The table below lists the volume per atom, minimum optical phonon frequency and effective electron mass of 12 crystals that contain phosphorus, all calculated with PBEsol in Quantum ESPRESSO.

```
crystal           volume per atom (Å³)  min. optical phonon at Γ (cm⁻¹)  electron mass (mₑ)
Li9P2N (R-3m)                   16.270                           −88.11               0.373
AlAgAs2P2 (C2)                  20.351                            40.86               0.242
AlIn4P5 (I-4m2)                 24.247                            53.91               0.084
AlGa3P4 (P3m1)                  20.161                            62.91               0.289
In3BP4 (P-43m)                  21.130                            69.79               0.274
AlGa2As2P (Imm2)                21.890                            72.12               0.088
AlInAsP (Pmm2)                  23.989                            76.41               0.101
Ga3InP4 (P-43m)                 21.371                            79.89               0.119
AlGaBP3 (P3m1)                  17.279                            81.24               0.396
OsP2 (Pnnm)                     14.545                           155.43               0.748
Li2TaPO6 (R3)                    8.868                           186.15               1.338
P3N5 (Imm2)                      9.352                           249.17               0.818
```

In most cases, the crystal with the larger volume per atom has the smaller effective electron mass. In3BP4 and AlAgAs2P2 go against this. The volume per atom is larger for In3BP4 (21.130 Å³) than for AlAgAs2P2 (20.351 Å³), whereas the effective electron mass of In3BP4, 0.274 mₑ, is larger than that of AlAgAs2P2, 0.242 mₑ. The effective electron mass is largest for Li2TaPO6, at 1.338 mₑ, and smallest for AlIn4P5, at 0.084 mₑ. Look for negative entries in the phonon table. By convention these are imaginary frequencies, and an imaginary frequency tells us that the structure is not stable as given.